Maximum gap near the Fermi level, maximum shift of a host atom and defect formation energy across point defects in crystals that contain cadmium

Here are 7 point defects in crystals that contain cadmium with their maximum gap near the Fermi level, maximum shift of a host atom and defect formation energy. The values come from LDA calculations run in the unnamed code.

```
crystal       crystal structure                                                defect  max. gap near the Fermi level (eV)  max. shift of a host atom (Å)  defect formation energy (eV)
YInCdO4                     R3m                      O interstitial, cell of 29 atoms                                 1.1                          1.826                          0.07
Be5CdO6                      Cm             O vacancy (site 5 of 6), cell of 35 atoms                                 2.7                          0.508                          6.31
Zn2CdHg2Te5                  Cm  Te vacancy (next to 2 Hg and 2 Zn), cell of 29 atoms                                 0.8                          0.895                          2.01
ZnCd3Te4                  P-43m                   Cd-on-Zn antisite, cell of 32 atoms                                 0.7                          0.147                          0.03
MgCdS2                     P3m1                      S interstitial, cell of 37 atoms                                 1.5                          1.059                          1.21
Zn3BeCd4Te8                  Pm     Zn-on-Cd antisite (site 2 of 4), cell of 32 atoms                                 1.0                          0.155                         -0.12
Mg3Cd5Te6Se2                R3m     Mg-on-Cd antisite (site 2 of 5), cell of 48 atoms                                 0.6                          0.023                         -0.96
```

At the top end for maximum gap near the Fermi level is the O vacancy in Be5CdO6 with 2.7 eV. At the bottom is the Mg-on-Cd antisite in Mg3Cd5Te6Se2 with 0.6 eV. Going up in defect formation energy, the maximum gap near the Fermi level mostly goes up as well: a higher defect formation energy tends to come with a larger maximum gap near the Fermi level. The Te vacancy in Zn2CdHg2Te5 doesn't fit that tendency. Its defect formation energy is higher than that of the O interstitial in YInCdO4 (2.01 eV against 0.07 eV), yet its maximum gap near the Fermi level is smaller (0.8 eV against 1.1 eV). Defect energies are for neutral defects, with atoms exchanged with the pure elements.